The table listed the Grüneisen parameter, Debye temperature, entropy at 298 K and mean nearest-neighbour distance of 10 crystals that contain nickel, calculated with PET-OMAD-S in UPET 0.3.1.

| crystal | structure | Grüneisen parameter at 300 K | elastic Debye temperature (K) | entropy at 298 K (J/(K·mol of atoms)) | mean nearest-neighbour distance (Å) |
|---|---|---|---|---|---|
| NiPt3Si8 | Pm-3m | 1.91 | 245 | 26 | 2.39 |
| NiBiSe | P2_13 | 1.67 | 258 | 38 | 2.51 |
| LuNi2Sn | Heusler | 2.50 | 267 | 41 | 2.74 |
| LuNiSb | half-Heusler | 1.74 | 287 | 37 | 2.69 |
| NiIr3Si8 | Pm-3m | 1.68 | 320 | 25 | 2.37 |
| NiSiGe | half-Heusler | 1.90 | 347 | 27 | 2.39 |
| ZrTiNi2Sn2 | P-4m2 | 1.55 | 381 | 31 | 2.58 |
| InNi3N | Pm-3m | 2.02 | 412 | 29 | 2.07 |
| Ni8WMo | P4/m | 1.96 | 437 | 28 | 2.50 |
| NiB | Cmcm | 1.64 | 653 | 17 | 1.93 |

Crystals with a larger mean nearest-neighbour distance tended to have a higher entropy at 298 K as well. The tendency did not hold for NiPt3Si8 and InNi3N. With a larger mean nearest-neighbour distance (2.39 Å against 2.07 Å), NiPt3Si8 nevertheless had the lower entropy at 298 K of the two (26 J/(K·mol of atoms) against 29 J/(K·mol of atoms)). No crystal in the table exceeded LuNi2Sn in mean nearest-neighbour distance, which came to 2.74 Å, and none fell below NiB, at 1.93 Å. NiBiSe and Ni8WMo had nearly the same mean nearest-neighbour distance, 2.51 Å and 2.50 Å, but clearly different values of entropy at 298 K, 38 J/(K·mol of atoms) and 28 J/(K·mol of atoms).